## A comparison of mean nearest-neighbour distance, elastic constant C44 and transverse speed of sound in crystals with the zinc-blende structure

For each of 7 crystals with the zinc-blende structure, the mean nearest-neighbour distance, elastic constant C44 and transverse speed of sound given in the table were obtained from vdW-DF-cx calculations carried out with SIESTA 5.4.2.

```
crystal	mean nearest-neighbour distance (Å)	C44 (GPa)	transverse speed of sound (km/s)
SiC	1.90	242.56	7.709
SnC	2.21	104.79	3.491
ZnO	1.99	66.86	2.763
GaAs	2.48	50.91	2.798
InP	2.57	40.58	2.551
InAs	2.66	33.73	2.152
CdTe	2.81	17.30	1.437
```

With an elastic constant C44 of 242.56 GPa, SiC stands at the top of the set. CdTe stands at the bottom, with 17.30 GPa. For most pairs of crystals in the table, the one with the higher transverse speed of sound also has the higher elastic constant C44. One departure from the trend concerns GaAs and ZnO. With 2.798 km/s against 2.763 km/s, GaAs has the higher transverse speed of sound, but its elastic constant C44 (50.91 GPa) is lower than that of ZnO (66.86 GPa).